A look at density of states near the Fermi level and Fermi velocity in crystals that contain carbon

For 17 crystals that contain carbon, we calculated the density of states near the Fermi level and Fermi velocity. The calculations used LDA and were carried out in CP2K. Before these calculations, the structures had already been relaxed with PBE. The mean atomic mass needs no simulation. Each formula determines it.

| crystal | mean atomic mass (u) | DOS within 0.2 eV of the Fermi level (states/eV per atom) | mean Fermi velocity (×10⁵ m/s) |
|---|---|---|---|
| VGaSnC (P3m1) | 62.8 | 0.63 | 2.5 |
| TiGeSnC (Pmm2) | 62.8 | 0.61 | 3.6 |
| ZrInCN (P4/mmm) | 58.0 | 0.22 | 7.4 |
| Ge3C (P3m1) | 57.5 | 0.19 | 4.5 |
| MoC (NiAs type) | 54.0 | 0.39 | 3.7 |
| Zr2CN (R-3m) | 52.1 | 0.26 | 8.1 |
| TiMoC (P3m1) | 51.9 | 0.65 | 2.0 |
| VGaGeC (P3m1) | 51.3 | 0.64 | 2.8 |
| CoAgC2 (Amm2) | 47.7 | 0.55 | 2.7 |
| CrMoC2 (R-3m) | 43.0 | 0.52 | 3.7 |
| VGaSiC (P3m1) | 40.2 | 0.65 | 2.6 |
| YC2 (I4/mmm) | 37.6 | 0.26 | 9.5 |
| Ti2CN (P-3m1) | 30.4 | 0.43 | 3.7 |
| TiC (rock salt) | 29.9 | 0.15 | 5.6 |
| TiAlC2 (R-3m) | 24.7 | 0.46 | 4.6 |
| Si3C (P3m1) | 24.1 | 0.21 | 5.0 |
| SiC (rock salt) | 20.0 | 0.17 | 5.0 |

The Fermi velocity is highest for YC2 (9.5 ×10⁵ m/s) and lowest for TiMoC (2.0 ×10⁵ m/s). There is a clear tendency here. The density of states near the Fermi level is usually lower when the Fermi velocity is higher. Compare YC2 with SiC. The Fermi velocity is 9.5 ×10⁵ m/s for YC2 and 5.0 ×10⁵ m/s for SiC. The density of states near the Fermi level is 0.26 states/eV per atom for YC2 and 0.17 states/eV per atom for SiC. So YC2 has the higher Fermi velocity but the higher density of states near the Fermi level. On average, the Fermi velocity is 2.6 ×10⁵ m/s for the 3 crystals that contain vanadium. For the rest, it is 4.9 ×10⁵ m/s.